## Comparing defect formation energy and outward shift of the neighbours across point defects in crystals that contain gallium

I calculated the defect formation energy and outward shift of the neighbours of 8 point defects in crystals that contain gallium with PBEsol. The program used was VASP. The results are collected in the table.

| crystal | crystal structure | defect | defect formation energy (eV) | mean outward shift of neighbours (Å) |
|---|---|---|---|---|
| ScGaO3 | P6_3/mmc | Sc-on-Ga antisite, cell of 30 atoms | -4.8 | 0.08 |
| GaCuI4 | I-4 | Cu vacancy, cell of 29 atoms | 0.7 | -0.04 |
| Ga2InAs2P | Imm2 | Ga-on-P antisite, cell of 30 atoms | 2.0 | 0.04 |
| AlGa5PN5 | R3 | P-on-N antisite (site 3 of 3), cell of 24 atoms | 2.4 | 0.27 |
| GaAlSb2 | P3m1 | Sb vacancy (site 2 of 6), cell of 35 atoms | 2.6 | -0.57 |
| AlGaIn2O6 | Cm | O vacancy (next to 2 Al and 1 In), cell of 29 atoms | 3.6 | -0.01 |
| GaAlN2 | Pm | N vacancy (site 3 of 8), cell of 31 atoms | 3.9 | -0.07 |
| MgGa2O4 | Imma | Mg vacancy, cell of 27 atoms | 9.0 | 0.10 |

Among these crystals, the outward shift of the neighbours is largest for the P-on-N antisite in AlGa5PN5, with 0.27 Å. It is smallest for the Sb vacancy in GaAlSb2, with -0.57 Å. Knowing the defect formation energy of a crystal in this table does not help much to guess its outward shift of the neighbours.